Calculated effective electron mass and band gap for 7 crystals of space group R-3m (PBE, SIESTA 5.4.2). Before these runs the structures were relaxed with a different method, PBEsol. The column of mean atomic mass was worked out from the formulae, not calculated.

```
crystal     electron mass (mₑ)  mean atomic mass (u)  band gap (eV)
ScSb5O12                   1.2                 46.99            3.0
HfTi3O8                    0.9                 37.51            1.4
Na3Li2F5                   0.7                 17.78            6.9
Cs4PdPt                    0.5                138.86            0.9
Y2AlIn2N5                  0.4                 50.45            1.4
Zn2Al3GaO8                 0.3                 29.24            3.7
Y2In3N5                    0.1                 59.23            1.2
```

Most crystals with a higher mean atomic mass have a smaller band gap, but the trend is not strict. ScSb5O12 goes against this: its mean atomic mass is higher than that of HfTi3O8 (46.99 u against 37.51 u), yet its band gap of 3.0 eV is larger than the 1.4 eV of HfTi3O8.

As a rule, PBE underestimates band gaps relative to measurement.